The following 6 crystals of space group P-6m2 were calculated with LDA, using FLEUR MaX-R8.1. For each crystal the table shows the density of states near the Fermi level and Fermi velocity. Structural relaxation was done beforehand with PBEsol.

```
crystal  DOS within 0.2 eV of the Fermi level (states/eV per atom)  mean Fermi velocity (×10⁵ m/s)
Ag3Pd                                                        0.361                           8.740
TiCrN2                                                       0.505                           2.465
LaGaHg                                                       0.776                           4.076
Au2PdSn                                                      0.471                           6.822
LaGaIn                                                       0.567                           4.801
Fe2TeSe                                                      0.996                           2.813
```

The density of states near the Fermi level ranges from 0.361 states/eV per atom for Ag3Pd to 0.996 states/eV per atom for Fe2TeSe. The density of states near the Fermi level and the Fermi velocity tend to move in opposite directions here: a higher density of states near the Fermi level usually comes with a lower Fermi velocity. Compare LaGaHg with TiCrN2. Although LaGaHg has the higher density of states near the Fermi level (0.776 states/eV per atom versus 0.505 states/eV per atom), its Fermi velocity of 4.076 ×10⁵ m/s is higher than the 2.465 ×10⁵ m/s of TiCrN2.